Calculations with PBEsol, performed in GPAW, yield the mean nearest-neighbour distance and formation energy of the 10 crystals of space group P4/mmm listed below. Unlike the other columns, the mean atomic mass is obtained from the formula and not from calculation.

| crystal | mean atomic mass (u) | mean nearest-neighbour distance (Å) | formation energy (eV/atom) |
|---|---|---|---|
| ZnPb3Te3Se | 144 | 2.957 | −0.2874 |
| HgPbTeS | 142 | 2.916 | −0.2431 |
| TlAuAs2 | 138 | 2.774 | 0.1840 |
| AgBiSe2 | 119 | 2.832 | −0.1562 |
| In2SbP | 96 | 2.876 | 0.0770 |
| Sr5AlIn4 | 92 | 3.433 | −0.3778 |
| Ti2CuPt | 89 | 2.657 | −0.4588 |
| InNi2Sb | 88 | 2.728 | −0.0002 |
| TiNbPb2O6 | 65 | 2.131 | −2.2268 |
| Rb2CdPbF6 | 60 | 2.420 | −2.4090 |

Of all crystals listed, Sr5AlIn4 has the largest mean nearest-neighbour distance (3.433 Å) and TiNbPb2O6 the smallest (2.131 Å). Crystals with a higher mean atomic mass tend to have a larger mean nearest-neighbour distance as well. The tendency does not hold for TlAuAs2 and Sr5AlIn4. With a mean atomic mass of 138 u, TlAuAs2 exceeds Sr5AlIn4 (92 u), but the mean nearest-neighbour distance of TlAuAs2, 2.774 Å, is smaller than that of Sr5AlIn4, 3.433 Å.